The table that follows gives calculated values of minimum direct gap and formation energy for 8 crystals that contain titanium. All calculations were run in CP2K 2026.2 with PBE.

| crystal | minimum direct gap (eV) | formation energy (eV/atom) |
|---|---|---|
| Ti3Bi4O12 (I4/mmm) | 2.228 | -2.0311 |
| ZrTiO4 (Pc) | 2.822 | -3.2128 |
| HfTiO4 (C2) | 2.823 | -3.3019 |
| SrTi2PbO6 (I-42m) | 1.935 | -2.7077 |
| TiCd2O4 (Pbam) | 1.441 | -1.8572 |
| BaTi2PbO6 (P4mm) | 2.120 | -2.6995 |
| LaTiTaO6 (P312) | 3.502 | -3.2018 |
| ZrTiS4 (Pmmn) | 0.729 | -1.3115 |

Broadly speaking, minimum direct gap and formation energy move in opposite directions: the crystals whose minimum direct gap is larger mostly show a lower formation energy. A comparison of Ti3Bi4O12 with SrTi2PbO6 runs the other way. With 2.228 eV against 1.935 eV, the minimum direct gap of Ti3Bi4O12 is larger, while its formation energy, -2.0311 eV/atom against -2.7077 eV/atom, is higher. At the upper end of the minimum direct gap values stands LaTiTaO6 with 3.502 eV. The lower end is held by ZrTiS4, with 0.729 eV.